## Calculated density, formation energy and volume per atom of crystals that contain palladium

I used GPAW 26.7.0 with r2SCAN to calculate the density, formation energy and volume per atom of 9 crystals that contain palladium. The table collects the results.

```
crystal             structure  density (g/cm³)  formation energy (eV/atom)  volume per atom (Å³)
Pd6SiGe2                  P-6            10.07                     -0.5723                14.872
Pd3PtSiGe3               Imm2            10.22                     -0.3880                15.446
KPdF3        cubic perovskite             4.35                     -2.0252                15.455
Pd2Pt2SiGe3              I4mm            11.33                     -0.3962                15.558
Y3Al3Ni2Pd                P-6             5.66                     -0.7266                18.639
SrPd2As2               I4/mmm             7.48                     -0.8343                19.986
PdPtSe4                Pca2_1             8.55                     -0.2320                19.995
SrPdTe                 I4_1md             6.54                     -1.2677                27.212
CsNaPdI2Br4             I-4m2             4.42                     -1.0903                34.857
```

The formation energy ranges from -2.0252 eV/atom for KPdF3 to -0.2320 eV/atom for PdPtSe4. I find that a higher density usually goes with a higher formation energy here. I note Pd2Pt2SiGe3 and PdPtSe4 as one departure from the rule. The density of Pd2Pt2SiGe3 (11.33 g/cm³) is higher than that of PdPtSe4 (8.55 g/cm³), and still its formation energy, -0.3962 eV/atom, is lower than -0.2320 eV/atom. I would point to KPdF3 and CsNaPdI2Br4, whose density is 4.35 g/cm³ and 4.42 g/cm³, nearly the same, while the formation energy is -2.0252 eV/atom for KPdF3 and -1.0903 eV/atom for CsNaPdI2Br4.